Computed maximum shift of a host atom, outward shift of the neighbours, maximum gap near the Fermi level and defect formation energy for aluminium vacancies

We ran r2SCAN in VASP 6.6.1 on 6 aluminium vacancies. What came out is the maximum shift of a host atom, outward shift of the neighbours, maximum gap near the Fermi level and defect formation energy you see in the table.

```
crystal      crystal structure                                                defect  max. shift of a host atom (Å)  mean outward shift of neighbours (Å)  max. gap near the Fermi level (eV)  defect formation energy (eV)
ScAlO3                     R32                          Al vacancy, cell of 39 atoms                          0.340                                  0.24                                 4.3                          12.6
Al4GaSb2As3               Imm2  Al vacancy (next to 2 As and 2 Sb), cell of 29 atoms                          0.445                                 −0.25                                 0.5                           3.2
AlIn2As3                 I-4m2                          Al vacancy, cell of 29 atoms                          0.167                                 −0.15                                 0.8                           4.4
Al4GeO8                   C2/m            Al vacancy (4-fold site), cell of 25 atoms                          0.270                                  0.15                                 3.5                          12.8
Al2InN3                 Cmc2_1            Al vacancy (site 1 of 2), cell of 23 atoms                          0.269                                  0.24                                 0.5                           9.0
Al2O3                      R-3            Al vacancy (site 3 of 3), cell of 39 atoms                          0.181                                  0.13                                 5.9                          11.8
```

There are 3 crystals here that contain oxygen. On average their maximum gap near the Fermi level is 4.6 eV, against 0.6 eV for the remaining ones. Put the defect formation energy next to the maximum gap near the Fermi level. Mostly, when one goes up, so does the other. The trend isn't perfect. Compare the Al vacancy in Al4GeO8 with the Al vacancy in Al2O3. Defect formation energy: 12.8 eV and 11.8 eV. Maximum gap near the Fermi level: 3.5 eV and 5.9 eV. So the Al vacancy in Al4GeO8 has the higher defect formation energy, but its maximum gap near the Fermi level is smaller. We treat neutral defects only. Atoms are exchanged with the pure elements when we compute the energies.